## Crystals that contain magnesium: calculated band gaps

Here we look at 9 crystals that contain magnesium. Their band gaps, as listed below, are results of calculations with HSE06, performed in the unnamed plane-wave code. The geometry of each crystal was fixed in advance by a relaxation with r2SCAN. The column of mean atomic masses requires no calculation of this kind, since it is determined by the formula alone.

```json
[
  {"crystal": "MgGa3Ni4", "structure": "R-3m", "mean atomic mass (u)": 58.53, "band gap (eV)": 0.000},
  {"crystal": "MgSc2N", "structure": "P6_3/mmc", "mean atomic mass (u)": 32.06, "band gap (eV)": 0.000},
  {"crystal": "MgZnO2", "structure": "C2/m", "mean atomic mass (u)": 30.42, "band gap (eV)": 4.069},
  {"crystal": "MgZnO2", "structure": "R-3m", "mean atomic mass (u)": 30.42, "band gap (eV)": 4.112},
  {"crystal": "MgCN2", "structure": "R-3m", "mean atomic mass (u)": 16.08, "band gap (eV)": 5.082},
  {"crystal": "Sr2MgTeO6", "structure": "Fm-3m", "mean atomic mass (u)": 42.31, "band gap (eV)": 4.485},
  {"crystal": "MgAuSn", "structure": "half-Heusler", "mean atomic mass (u)": 113.33, "band gap (eV)": 0.000},
  {"crystal": "Mg2Pt", "structure": "I4/mcm", "mean atomic mass (u)": 81.23, "band gap (eV)": 0.000},
  {"crystal": "MgZn2C3N6", "structure": "C2/m", "mean atomic mass (u)": 22.93, "band gap (eV)": 3.784}
]
```

When we compare band gap and mean atomic mass, we find that they tend to move in opposite directions: a larger band gap mostly goes with a lower mean atomic mass. The trend does not hold for Sr2MgTeO6 and MgZn2C3N6. Although the band gap of Sr2MgTeO6 is larger (4.485 eV compared with 3.784 eV), its mean atomic mass of 42.31 u is higher than the 22.93 u of MgZn2C3N6.